# Calculated mean nearest-neighbour distance and density of states near the Fermi level for crystals of space group Cmcm that contain carbon

All 6 crystals of space group Cmcm that contain carbon in the table were calculated in VASP 6.6.1 with r2SCAN, and the mean nearest-neighbour distance and density of states near the Fermi level given are the resulting values.

```
crystal  mean nearest-neighbour distance (Å)  DOS within 0.2 eV of the Fermi level (states/eV per atom)
Si3C                                    1.93                                                      0.078
MoC                                     2.13                                                      0.474
Re3C                                    2.16                                                      0.250
YRe2SiC                                 2.20                                                      0.424
Ca2AuC                                  2.64                                                      0.609
Sr2AuC                                  2.72                                                      0.689
```

Broadly speaking, crystals whose density of states near the Fermi level is higher mostly have a larger mean nearest-neighbour distance too. Comparing MoC and Re3C shows an exception. The density of states near the Fermi level is higher for MoC (0.474 states/eV per atom) than for Re3C (0.250 states/eV per atom). The mean nearest-neighbour distance, however, is smaller for MoC (2.13 Å) than for Re3C (2.16 Å). Of all the entries, Sr2AuC comes out with the highest density of states near the Fermi level (0.689 states/eV per atom) and Si3C with the lowest density of states near the Fermi level (0.078 states/eV per atom).